## Data set: minimum direct gap and minimum optical phonon frequency of crystals that contain carbon

Here we report the minimum direct gap and minimum optical phonon frequency for 10 crystals that contain carbon, all calculated with PBEsol using VASP 6.6.1.

```
crystal   structure  minimum direct gap (eV)  min. optical phonon at Γ (cm⁻¹)
SrCN2          R-3m                      4.2                            202.9
ScAlCO       P6_3mc                      2.3                            121.6
SrC2         I4/mmm                      2.3                            194.7
ZnSiCS         P3m1                      2.2                            119.4
Lu2H2C        I-4m2                      1.4                             85.4
ZnCS3          R-3c                      1.0                            -56.2
SiPbC2       P6_3mc                      0.8                             53.4
CaGeCS         Pmm2                      0.8                             82.8
TiC          P6_3mc                      0.5                            123.3
Mg2Ag2CS       P4mm                      0.4                            -74.8
```

The data show a tendency for the minimum direct gap to follow the minimum optical phonon frequency, so crystals with a higher minimum optical phonon frequency mostly show a larger minimum direct gap. TiC breaks the pattern relative to Lu2H2C. Its minimum optical phonon frequency is higher (123.3 cm⁻¹ against 85.4 cm⁻¹), while its minimum direct gap is smaller (0.5 eV against 1.4 eV). SrCN2 has the largest minimum direct gap in the table, at 4.2 eV, and Mg2Ag2CS has the smallest, at 0.4 eV. The minimum optical phonon frequency hardly separates ScAlCO (121.6 cm⁻¹) from TiC (123.3 cm⁻¹), yet their minimum direct gaps differ clearly, at 2.3 eV and 0.5 eV. A negative value in the phonon table marks an imaginary frequency, and an imaginary frequency shows that the structure is not stable in this form. These calculations do not show whether all of these crystals can be made, and some exist only on paper.